The table lists the maximum gap near the Fermi level and change in volume per atom of 11 point defects in crystals that contain oxygen. All values were calculated with LAK in VASP 6.6.1.

```
crystal    crystal structure                                           defect  max. gap near the Fermi level (eV)  change in volume (%)
ZnO                rock salt                                          12.5% Y                               1.392                 9.114
SnO2                P4_2/mnm                       Ge-doped, cell of 24 atoms                               1.252                 7.201
Sc2O3                   R-3c                                           25% Sn                               2.323                 4.237
SiO2                  P3_221                                         11.1% Ga                               5.816                 3.389
Mg2SiO4               spinel                                           25% Ga                               5.425                 3.353
MgAl2O4                  R3m                        F-doped, cell of 28 atoms                               4.995                 3.282
NaLiNb2O6                 R3                       Hg-doped, cell of 40 atoms                               3.243                 3.114
LaCuSO                  Cmme  25% Mg, +0.5% biaxial strain in the (110) plane                               2.376                 2.165
WMoO6                   P4/n                        H-doped, cell of 32 atoms                               1.151                 1.066
SrWO4                 I4_1/a                       Mo-doped, cell of 24 atoms                               4.416                −0.165
TaNbO5                  P2/m                        W-doped, cell of 28 atoms                               2.282                −0.887
```

In this table, the change in volume per atom does not follow the maximum gap near the Fermi level in any clear way.